Elastic constant C44, shear modulus, mean nearest-neighbour distance and elastic constant C12 of crystals of two elements

This section treats 17 crystals of two elements. The table gives their elastic constant C44, shear modulus, mean nearest-neighbour distance and elastic constant C12, each computed with revPBE+D3(BJ) in CP2K.

| crystal | C44 (GPa) | shear modulus (GPa) | mean nearest-neighbour distance (Å) | C12 (GPa) |
|---|---|---|---|---|
| BN (wurtzite) | 346.9 | 404.4 | 1.5538 | 130.6 |
| AlN (rock salt) | 339.9 | 256.6 | 1.9992 | 157.6 |
| LuB2 (P6/mmm) | 198.9 | 194.0 | 2.0923 | 41.9 |
| MgO (rock salt) | 152.9 | 136.2 | 2.1120 | 79.1 |
| AlN (wurtzite) | 117.8 | 126.1 | 1.8738 | 137.9 |
| Ag3Au (Cu3Au type) | 65.4 | 43.3 | 2.8547 | 121.0 |
| GaAs (zinc blende) | 61.7 | 46.4 | 2.4485 | 51.3 |
| AlP (rock salt) | 49.1 | 64.0 | 2.4764 | 54.5 |
| InN (wurtzite) | 43.5 | 49.6 | 2.1752 | 101.3 |
| Bi2Te3 (R-3m) | 41.2 | 26.9 | 3.0969 | 18.9 |
| Bi2Se3 (R-3m) | 40.9 | 29.9 | 2.8976 | 24.6 |
| ZnO (wurtzite) | 32.1 | 36.4 | 1.9913 | 113.9 |
| AlSb (wurtzite) | 24.0 | 30.4 | 2.6421 | 40.4 |
| CdS (zinc blende) | 21.7 | 13.7 | 2.5314 | 55.2 |
| AgSe3 (Im-3m) | 18.9 | 25.9 | 2.7278 | 55.0 |
| InSe (P6_3/mmc) | 11.2 | 15.7 | 2.6606 | 22.6 |
| InTe (P6_3/mmc) | 10.9 | 14.9 | 2.8202 | 18.0 |

For the shear modulus, BN marks the upper end of the table at 404.4 GPa, and CdS marks the lower end at 13.7 GPa. As a rule, though not without exception, the crystals with the higher elastic constant C44 also show the higher shear modulus. Ag3Au and AlP depart from the trend. With an elastic constant C44 of 65.4 GPa, Ag3Au exceeds AlP (49.1 GPa), yet the shear modulus of Ag3Au, 43.3 GPa, is lower than that of AlP, 64.0 GPa. Averaged over the 4 crystals that contain nitrogen, the shear modulus is 209.2 GPa. For the rest of the table it is 52.1 GPa.